## Density and volume per atom across crystals of space group Pa-3

For 16 crystals of space group Pa-3, the density and volume per atom were computed at the PET-OMat-S+D3(BJ) level with UPET. The table gives the results. Mean atomic masses are taken from the formulas and do not depend on the calculations.

```
crystal  density (g/cm³)  volume per atom (Å³)  mean atomic mass (u)
N                    1.1                  20.7                 14.01
ZnN2O6               2.9                  12.0                 21.04
SiS2                 3.3                  15.3                 30.74
MgF2                 3.4                  10.2                 20.77
ScHO2                3.7                   8.8                 19.49
CaTe2                4.7                  34.7                 98.43
SrTe2                4.8                  39.8                114.27
SnS2                 4.8                  21.0                 60.94
ZnO2                 5.4                   9.9                 32.46
MgTe2                5.5                  28.4                 93.17
GaAs                 5.7                  21.0                 72.32
InAs                 6.1                  25.8                 94.87
RuS2                 6.3                  14.6                 55.06
BeTe2                6.6                  22.1                 88.07
LuHO2                8.7                   9.9                 51.99
TlHO2                9.1                  10.8                 59.35
```

At the top of the volume per atom range stands SrTe2 with 39.8 Å³. At the bottom stands ScHO2 with 8.8 Å³. Crystals with a higher mean atomic mass mostly have a larger volume per atom as well. An exception appears between LuHO2 (mean atomic mass 51.99 u, volume per atom 9.9 Å³) and N (mean atomic mass 14.01 u, volume per atom 20.7 Å³). The mean atomic mass is higher for LuHO2, but its volume per atom is smaller.